**Calculated mean nearest-neighbour distance and band gap for single layers**

We calculated the mean nearest-neighbour distance and band gap of 13 single layers with PBE, using VASP. The results are collected in the table.

```
crystal       mean nearest-neighbour distance (Å)  band gap (eV)
WIN                                        2.3294            0.0
CuTe                                       2.6139            0.0
CuTe2Cl                                    2.4465            0.9
Bi2P2Te2SeS3                               2.5246            0.4
Hf6TeSe10S                                 2.6611            0.5
Si5C3                                      1.8615            1.3
CrI2Cl                                     2.5557            1.2
SnTe2                                      2.9789            0.0
TlTeCl                                     2.6664            1.1
ZrSnTe4                                    2.9283            0.0
Pt4Te2SeS5                                 2.4524            1.0
V2PtSnSe4S4                                2.4666            0.0
ReWSn2S8                                   2.4413            0.0
```

Across the table, the mean nearest-neighbour distance gave no clear indication of the band gap.